A survey of mean nearest-neighbour distance, density and minimum direct gap in crystals of space group P-3m1

Listed below are 6 crystals of space group P-3m1 together with their mean nearest-neighbour distance, density and minimum direct gap, as calculated with PBE+U in the unnamed code. It should be kept in mind that the mean atomic mass follows from the formula alone and is not a computed result.

\begin{tabular}{lrrrr}
\hline
crystal & mean atomic mass (u) & mean nearest-neighbour distance (Å) & density (g/cm³) & minimum direct gap (eV) \\
\hline
WMo2O9 & 43.3 & 1.91 & 5.2 & 0.45 \\
AlGaCu2O4 & 36.0 & 1.92 & 5.5 & 2.69 \\
ScGaCu2O4 & 38.2 & 1.93 & 5.2 & 2.07 \\
ScAlCu2O4 & 32.9 & 1.93 & 4.6 & 2.86 \\
GaInCu2O4 & 47.0 & 1.94 & 6.1 & 1.48 \\
AlInCu2O4 & 41.6 & 1.94 & 5.6 & 1.85 \\
\hline
\end{tabular}

- In this set, no crystal exceeds ScAlCu2O4 in minimum direct gap (2.86 eV), and none falls below WMo2O9 (0.45 eV).
- There is a general tendency for the minimum direct gap to be smaller where the mean atomic mass is higher.
- A counterexample is provided by GaInCu2O4 and WMo2O9. With a mean atomic mass of 47.0 u, GaInCu2O4 lies above WMo2O9 at 43.3 u, but its minimum direct gap, at 1.48 eV, is larger than the 0.45 eV found for WMo2O9.

Whether every crystal listed here can be made is not something these calculations can answer, and some are known only on paper.